# Volume per atom and density of crystals of space group I4/mmm

Calculations with PBEsol in VASP supply the volume per atom and density of 14 crystals of space group I4/mmm, which the following table sets side by side. The formula alone fixes the mean atomic mass, so this column is not a computed result.

\begin{tabular}{lrrr}
\hline
crystal & volume per atom (Å³) & density (g/cm³) & mean atomic mass (u) \\
\hline
Zr4Sb4C & 29.9 & 5.33 & 96 \\
Sn3Te2S & 28.7 & 6.20 & 107 \\
HfH2 & 8.4 & 11.85 & 60 \\
SrCaBi & 34.9 & 5.34 & 112 \\
Li3Al & 16.6 & 1.19 & 12 \\
SiGe2 & 17.4 & 5.53 & 58 \\
Cs2AuO4 & 18.0 & 6.95 & 75 \\
Hf2VRu2N5 & 10.2 & 11.10 & 68 \\
HfSi2N3 & 10.4 & 7.40 & 46 \\
HgPd3 & 15.7 & 13.72 & 130 \\
Cd3Te2Se & 25.6 & 7.25 & 112 \\
Ta3Cu4 & 14.2 & 13.35 & 114 \\
CdHg2SnTeS3 & 22.8 & 7.80 & 107 \\
Sn5Se4O & 24.4 & 6.29 & 93 \\
\hline
\end{tabular}

Sort the crystals by density, and their volumes per atom mostly run the other way. The trend does not hold for Cd3Te2Se and Li3Al. The density of Cd3Te2Se (7.25 g/cm³) exceeds that of Li3Al (1.19 g/cm³), while the volume per atom of Cd3Te2Se (25.6 Å³) is larger than the 16.6 Å³ of Li3Al.

Although its atoms take up more room, Cd3Te2Se is denser than Li3Al. Density equals mean atomic mass over volume per atom, and the mean atomic mass of Cd3Te2Se is 112 u, compared with 12 u for Li3Al. That heavier mass explains the difference. The highest density belongs to HgPd3 (13.72 g/cm³) and the lowest to Li3Al (1.19 g/cm³).